The table below lists the mean nearest-neighbour distance, band gap, surface energy and electron affinity of 8 films with (110) faces, as they were calculated with PBEsol in GPAW.

| crystal | crystal structure | film | mean nearest-neighbour distance (Å) | band gap (eV) | surface energy (J/m²) | electron affinity (eV) |
|---|---|---|---|---|---|---|
| RbI(110) | CsCl type | 18.5 Å | 3.74 | 3.21 | 0.139 | 1.767 |
| Lu2Si2O7(110) | C2/m | 5.3 Å | 1.73 | 3.53 | 1.174 | 2.903 |
| Rb2Se3(110) | Cmc2_1 | 18.7 Å | 2.79 | 0.79 | 0.179 | 3.155 |
| LiGaSe2(110) | I-42d | 4.2 Å | 2.48 | 2.62 | 0.282 | 3.514 |
| MgSe(110) | zinc blende | 12.6 Å | 2.53 | 2.70 | 0.504 | 3.606 |
| Mg2Si(110) | antifluorite | 11.2 Å | 2.70 | 0.26 | 0.899 | 3.726 |
| ReMoTe2S2(110) | Imm2 | 10.0 Å | 2.45 | 0.17 | 0.593 | 4.556 |
| SnS2(110) | I-42d | 13.6 Å | 2.37 | 1.45 | 0.597 | 5.039 |

Of all the crystals listed, SnS2(110) had the largest electron affinity and RbI(110) the smallest. The electron affinity and the band gap largely ran against each other: a larger electron affinity usually came with a smaller band gap. An exception was found in MgSe(110) and Rb2Se3(110). Although the electron affinity was larger for MgSe(110) (3.606 eV) than for Rb2Se3(110) (3.155 eV), the band gap of MgSe(110) was larger: 2.70 eV against 0.79 eV.